For 18 crystals of space group P-3m1 that contain tin, the longitudinal speed of sound, Debye temperature and elastic constant C13 shown below come from calculations with PET-OMat-S, run in UPET.

```
crystal,longitudinal speed of sound (km/s),elastic Debye temperature (K),C13 (GPa)
In2Pd9Sn,4.212,253.1,98.59
AuPd5Sn6,3.597,180.7,87.11
NiPdSn2,4.189,251.4,82.77
CuPtSn2,3.549,185.7,75.97
AuPtSn2,3.177,161.0,74.19
In2Cu9Sn,4.110,261.0,71.85
CoAuSn2,3.736,234.2,65.13
AgPtSn2,3.063,165.0,62.31
Zn2SnS3,4.612,296.1,47.45
SnPb2S3,3.677,223.7,43.47
Sn2PbSe2S,3.543,210.6,40.41
Mg2SnS3,5.703,401.5,40.08
InPdSn2,3.027,147.1,38.71
Hg2SnTe2Se,2.642,125.5,35.88
SnPb2Te2Se,3.044,172.0,34.01
Cd2SnTe2Se,3.333,192.6,33.75
In3CuAu2Sn6,2.332,116.0,26.98
In2CuAuSn4,2.446,129.1,25.83
```

Looking at longitudinal speed of sound alone, Mg2SnS3 leads with 5.703 km/s, and In3CuAu2Sn6 trails with 2.332 km/s. Where the longitudinal speed of sound is higher, the Debye temperature is mostly higher too.

AuPd5Sn6 and Sn2PbSe2S go against this tendency. AuPd5Sn6 has the higher longitudinal speed of sound (3.597 km/s against 3.543 km/s), yet its Debye temperature is lower than that of Sn2PbSe2S: 180.7 K compared with 210.6 K. The longitudinal speed of sound follows no single direction along CuPtSn2 3.549 km/s, AgPtSn2 3.063 km/s, AuPtSn2 3.177 km/s, even though just one element moves down its group.